The following table presents the formation energy, density and volume per atom of 13 crystals of space group C2/m, as calculated with PET-MAD-S 1.6 using UPET 0.3.1. The mean atomic mass given in the table is not a result of the calculations. It follows directly from the chemical formula.

\begin{tabular}{lrrrr}
\hline
crystal & formation energy (eV/atom) & density (g/cm³) & mean atomic mass (u) & volume per atom (Å³) \\
\hline
Sr4ScNbSe8 & -1.7858 & 4.60 & 80.01 & 28.86 \\
Ca4AsPI2 & -1.7025 & 3.55 & 65.00 & 30.42 \\
YAl5N6 & -1.4003 & 4.56 & 25.65 & 9.34 \\
LuZrAu4 & -0.7589 & 15.16 & 175.68 & 19.25 \\
Y2AlGe2Sn & -0.6615 & 5.92 & 78.13 & 21.92 \\
Ta6AlSiB4 & -0.5518 & 11.91 & 98.67 & 13.76 \\
Ta2MoC3 & -0.4762 & 12.62 & 82.31 & 10.83 \\
Sn5PbSe6 & -0.4619 & 6.34 & 106.21 & 27.80 \\
TiTaSi4 & -0.4529 & 6.58 & 56.86 & 14.34 \\
WMo2N3 & -0.4469 & 11.58 & 69.63 & 9.98 \\
W3Mo2Si10 & -0.3741 & 8.52 & 68.28 & 13.31 \\
MgCd2C3N6 & -0.3185 & 4.13 & 30.77 & 12.38 \\
Nb2Mo3 & -0.0446 & 9.47 & 94.73 & 16.61 \\
\hline
\end{tabular}

The values of the density span the interval between 3.55 g/cm³, found for Ca4AsPI2, and 15.16 g/cm³, found for LuZrAu4. As a rule, though with some deviations, the crystals whose density is higher are also those whose mean atomic mass is higher. A counterexample is provided by WMo2N3 and Sn5PbSe6. With a density of 11.58 g/cm³, WMo2N3 exceeds the 6.34 g/cm³ of Sn5PbSe6 in this respect, yet its mean atomic mass is lower: 69.63 u, as opposed to 106.21 u for Sn5PbSe6. The volume per atom of Sn5PbSe6 is 27.80 Å³, whereas that of WMo2N3 is 9.98 Å³. Because density is the mean atomic mass divided by this volume, the more spacious arrangement of Sn5PbSe6 makes it the less dense crystal even though its atoms are heavier. The 4 crystals that contain molybdenum have a mean density of 10.55 g/cm³, while the remaining crystals have a mean of 6.97 g/cm³.